The table lists the electron affinity and ionisation energy of 7 films that contain gold. We calculate all values with PBE in VASP 6.6.1.

| crystal | crystal structure | film | electron affinity (eV) | ionisation energy (eV) |
|---|---|---|---|---|
| NaAuTe(11-20) | P6_3/mmc | 4.7 Å | 3.04 | 3.6 |
| AlAuC2N4(010) | C2/m | 7.9 Å | 3.34 | 5.7 |
| YAuS2(11-20) | P3m1 | 4.4 Å | 3.27 | 4.9 |
| Rb4AuIrC4(11-20) | P-3m1 | 11.0 Å | 1.36 | 1.9 |
| GaAuAsP(11-20) | R3m | 7.8 Å | 4.60 | 4.7 |
| InAuAsCl(100) | Pmn2_1 | 6.1 Å | 5.74 | 6.4 |
| AlAuO2(11-20) | P6_3/mmc | 5.9 Å | 4.11 | 5.3 |

The ionisation energy ranges from 1.9 eV for Rb4AuIrC4(11-20) to 6.4 eV for InAuAsCl(100). The electron affinity and the ionisation energy follow a common trend: where the electron affinity is larger, the ionisation energy is usually higher too. The trend does not hold for GaAuAsP(11-20) and AlAuC2N4(010). Although the electron affinity of GaAuAsP(11-20) is larger (4.60 eV against 3.34 eV), its ionisation energy is lower (4.7 eV against 5.7 eV).